### Crystals of space group R3 that contain oxygen: effective electron mass and band gap

With PBE+D3 in SIESTA 5.4.2, the effective electron mass and band gap were calculated for 6 crystals of space group R3 that contain oxygen. The table collects the results. For the crystal structures, a prior relaxation with PBE was used. The mean atomic mass is not a result of the calculations. It follows directly from the chemical formula. The band gaps here come from PBE+D3, which usually gives smaller values than are measured.

| crystal | electron mass (mₑ) | mean atomic mass (u) | band gap (eV) |
|---|---|---|---|
| LaAl3O6 | 0.4 | 32 | 4.576 |
| LuAl3O6 | 0.4 | 35 | 4.875 |
| LuAl2GaO6 | 0.4 | 39 | 3.625 |
| Al3InO6 | 0.3 | 29 | 3.513 |
| AlGa2InO6 | 0.2 | 38 | 2.355 |
| AlGaIn2O6 | 0.2 | 42 | 1.895 |

Of all entries, LuAl3O6 has the largest band gap (4.875 eV) and AlGaIn2O6 the smallest (1.895 eV). Across the table, a larger band gap is mostly found in crystals whose effective electron mass is larger. Averaged over the 3 crystals that contain indium, the band gap is 2.588 eV, against 4.359 eV for the rest.